**Point defects in crystals that contain nitrogen: density of states near the Fermi level and distance to the site's neighbours**

The table below lists the density of states near the Fermi level and distance to the site's neighbours of 15 point defects in crystals that contain nitrogen, all calculated with r2SCAN in VASP.

```
crystal     crystal structure                      defect  DOS within 0.4 eV of the Fermi level (states/eV per atom)  mean distance to neighbours (Å)
HfTiVN3                  P3m1                     16.7% O                                                        0.5                            2.301
HfTaNb4N6                Amm2   P-doped, cell of 24 atoms                                                        0.3                            2.370
ZrN                 rock salt  Sb-doped, cell of 32 atoms                                                        0.3                            2.317
VN                  NiAs type                     5.56% O                                                        0.3                            2.089
TaWN2                    Pmm2                      25% Sb                                                        0.3                            2.399
ZrTi2CN2                 P3m1                     12.5% B                                                        0.3                            2.192
Zr6CN5                   P2/m   P-doped, cell of 24 atoms                                                        0.3                            2.466
ZrTi4N5                  R-3m   O-doped, cell of 40 atoms                                                        0.4                            2.220
TiN                 rock salt  Sb-doped, cell of 54 atoms                                                        0.4                            2.128
W2Mo3N5                 P-6m2                       20% P                                                        0.6                            2.438
Ta4NbN5                  Amm2                       20% O                                                        0.2                            2.274
NbN                 NiAs type  Cd-doped, cell of 36 atoms                                                        0.3                            2.333
W4MoN5                   Amm2                    12.5% Zr                                                        0.5                            2.235
Hf2Nb2PC2N             I4/mmm   F-doped, cell of 32 atoms                                                        0.4                            2.531
Zr2InN               P6_3/mmc  Hf-doped, cell of 32 atoms                                                        0.4                            2.216
```

Knowing the density of states near the Fermi level of a crystal here tells you little about its distance to the site's neighbours. The distance to the site's neighbours is largest for F-doped Hf2Nb2PC2N (2.531 Å) and smallest for VN with 5.56% O (2.089 Å).